Crystals of space group Amm2: volume per atom, density and formation energy

We calculated the volume per atom, density and formation energy for 8 crystals of space group Amm2 with MACE-MPA-0 in MACE, and the results are listed below. The mean atomic mass only depends on which atoms are in the formula, so it is not part of the calculated results.

| crystal | volume per atom (Å³) | mean atomic mass (u) | density (g/cm³) | formation energy (eV/atom) |
|---|---|---|---|---|
| BaTiS3 | 22.922 | 56.3 | 4.08 | -1.626 |
| Ca4SbPO | 24.250 | 47.0 | 3.22 | -1.676 |
| Ta3V2N5 | 10.126 | 71.5 | 11.72 | -0.982 |
| ZrTiGe2O6 | 13.775 | 38.0 | 4.58 | -2.344 |
| Ge7Sn | 24.771 | 78.4 | 5.25 | 0.030 |
| NbW2Mo3 | 16.177 | 124.7 | 12.80 | -0.051 |
| ZrHfSn2Pb4O12 | 14.561 | 76.4 | 8.71 | -2.090 |
| AlIn3AsP3 | 25.641 | 67.4 | 4.37 | -0.300 |

As a general tendency, the mean atomic mass is higher where the density is higher. Ta3V2N5 and Ge7Sn go against this. With 11.72 g/cm³, Ta3V2N5 has the higher density (for Ge7Sn it is 5.25 g/cm³), but the mean atomic mass of Ta3V2N5, 71.5 u, is lower than that of Ge7Sn, 78.4 u. Ge7Sn has the heavier atoms but also the larger volume per atom, 24.771 Å³ compared with 10.126 Å³ for Ta3V2N5. The extra room explains why Ge7Sn ends up the less dense of the two. Of all the crystals in the table, NbW2Mo3 has the highest density, 12.80 g/cm³, and Ca4SbPO has the lowest, 3.22 g/cm³.